**Crystals of three elements: minimum direct gap, volume per atom and density**

The table below lists the minimum direct gap, volume per atom and density of 16 crystals of three elements, calculated with optB86b-vdW in VASP. The mean atomic mass is listed for reference and follows from the formula, not from any calculation.

```
crystal,structure,mean atomic mass (u),minimum direct gap (eV),volume per atom (Å³),density (g/cm³)
NaNbO3,R-3,33,4.081,12.8,4.2
LiNbO3,R-3,30,3.912,11.1,4.4
AlB2N3,I-4m2,15,3.640,7.4,3.4
Li2GeN2,I4/mmm,23,2.168,14.5,2.6
SiSn3C4,P-43m,54,1.692,14.7,6.1
WTeS,R3m,114,1.581,21.2,9.0
W3MoS8,Imm2,75,1.532,18.0,7.0
GaInS2,P-6m2,62,1.004,24.1,4.3
InAgO2,R-3m,64,0.991,14.9,7.1
HfSn3O8,Cmmm,55,0.983,11.0,8.3
SnSeS,P3m1,77,0.703,24.6,5.2
ScAlN2,P4/mmm,25,0.700,10.1,4.1
ZrTiS6,Pm,41,0.625,19.6,3.5
GaInN2,R-3m,53,0.538,11.2,7.9
Ga2TeSe,R3m,87,0.382,27.5,5.2
GaInTe2,P-6m2,110,0.257,33.3,5.5
```

The volume per atom and the mean atomic mass broadly follow each other in this table: where one is larger, the other is mostly higher. Compare Li2GeN2 and HfSn3O8: Li2GeN2 has a larger volume per atom, 14.5 Å³ against 11.0 Å³, and still its mean atomic mass of 23 u is lower than the 55 u of HfSn3O8. The 3 crystals that contain tellurium have a mean volume per atom of 27.3 Å³, the others one of 14.9 Å³.